# Elastic constant C11 and elastic constant C44 of crystals of three elements, calculated values

The table lists 13 crystals of three elements. For each, the elastic constant C11 and elastic constant C44 come from PET-OMat-S calculations run in UPET.

| crystal | structure | C11 (GPa) | C44 (GPa) |
|---|---|---|---|
| Ti4MoN5 | R-3m | 447.72 | 169.7 |
| TiVGe | P4/nmm | 166.02 | 76.6 |
| TaNbW2 | F-43m | 330.75 | 64.7 |
| Ni2AsP | P-6m2 | 208.82 | 54.9 |
| NbMoN2 | P4/mmm | 403.87 | 41.0 |
| CaIr2O6 | P-31m | 208.72 | 40.8 |
| Co3Ni4Ge4 | P3m1 | 268.34 | 37.4 |
| Al4As3P | P6_3mc | 129.50 | 35.9 |
| SnPbTe2 | R-3m | 62.20 | 34.2 |
| TiAlCo | P3m1 | 164.02 | 33.2 |
| Li6CS | P-6m2 | 63.20 | 19.1 |
| InAuTe2 | R3m | 68.60 | 6.6 |
| Ca4GeBr4 | P-43m | 40.43 | 0.9 |

The elastic constant C11 is highest for Ti4MoN5 (447.72 GPa) and lowest for Ca4GeBr4 (40.43 GPa). There is a tendency for the elastic constant C11 to be higher in crystals whose elastic constant C44 is higher. An exception is TiVGe: its elastic constant C44 is higher than that of NbMoN2 (76.6 GPa against 41.0 GPa), yet its elastic constant C11 is lower (166.02 GPa against 403.87 GPa). SnPbTe2 is another exception. Its elastic constant C44 is higher than that of InAuTe2 (34.2 GPa against 6.6 GPa), yet its elastic constant C11 is lower (62.20 GPa against 68.60 GPa). For NbMoN2 and CaIr2O6, the elastic constant C44 hardly differs (41.0 GPa, 40.8 GPa), while the elastic constant C11 does (403.87 GPa, 208.72 GPa).